**Results for band gaps of crystals that contain magnesium**

Below, 12 crystals that contain magnesium are listed together with their band gaps, which were obtained from LDA calculations in Elk 10.4.9. The structures used here had been relaxed beforehand with r2SCAN. The values of mean atomic mass were obtained from the formula, not from the calculations.

```
crystal	structure	band gap (eV)	mean atomic mass (u)
MgHF	P4/nmm	0.95	14.8
Mg2Si	antifluorite	0.15	25.6
Mg3P2	P-3m1	1.13	27.0
LiMg2Zn	Heusler	0.00	30.2
LiMg2Pd	Heusler	0.00	40.5
KMg2InS4	I-42m	2.13	41.3
Mg2Zn2SeS3	Pmm2	1.97	44.3
Mg2Sn	antifluorite	0.00	55.8
MgTe	zinc blende	2.18	76.0
Mg2Pb	antifluorite	0.00	85.3
MgZrInIr	F-43m	0.68	105.6
MgZrTlIr	F-43m	0.61	128.0
```

The mean atomic mass of LiMg2Pd, 40.5 u, is close to that of KMg2InS4, 41.3 u. The band gap, however, is 0.00 eV for LiMg2Pd and 2.13 eV for KMg2InS4. No clear relation between the mean atomic mass and the band gap is seen in this table.